### Properties of crystals of space group R3m: mean nearest-neighbour distance, maximum zone-centre phonon frequency without LO shift and minimum optical phonon frequency

This table contains mean nearest-neighbour distance, maximum zone-centre phonon frequency without LO shift and minimum optical phonon frequency of 11 crystals of space group R3m, computed at the PET-OMat-S level with UPET.

| crystal | mean nearest-neighbour distance (Å) | max. phonon at Γ, no LO shift (cm⁻¹) | min. optical phonon at Γ (cm⁻¹) |
|---|---|---|---|
| SiSnC2 | 1.964 | 783.23 | 175.76 |
| LiCoSeO | 2.127 | 414.73 | 170.57 |
| TiTaVC2 | 2.117 | 660.17 | 130.79 |
| ScGaN2 | 2.012 | 622.01 | 126.01 |
| Ti4Co7Si3Ge3 | 2.401 | 414.07 | 84.15 |
| Zn5TeSeS3 | 2.407 | 315.67 | 35.68 |
| MgZn4Se5 | 2.491 | 311.50 | 33.64 |
| CdHgSeS | 2.607 | 240.21 | 27.36 |
| MgRuAs2 | 2.415 | 271.05 | 22.61 |
| Cd4HgSe5 | 2.691 | 182.41 | 20.12 |
| Ni3PtSn4 | 2.656 | 202.52 | -78.99 |

The mean nearest-neighbour distance ranges from 1.964 Å for SiSnC2 to 2.691 Å for Cd4HgSe5. Where the maximum zone-centre phonon frequency without LO shift is higher, the mean nearest-neighbour distance is usually smaller. An exception is seen for TiTaVC2 and ScGaN2: TiTaVC2 has the higher maximum zone-centre phonon frequency without LO shift of the two (660.17 cm⁻¹ against 622.01 cm⁻¹), yet its mean nearest-neighbour distance is larger (2.117 Å against 2.012 Å). The structure is not stable in this form wherever an imaginary phonon frequency is found. In the table, these frequencies are given as negative numbers. It is not shown by these calculations whether all of the crystals can be made. Some are known only on paper.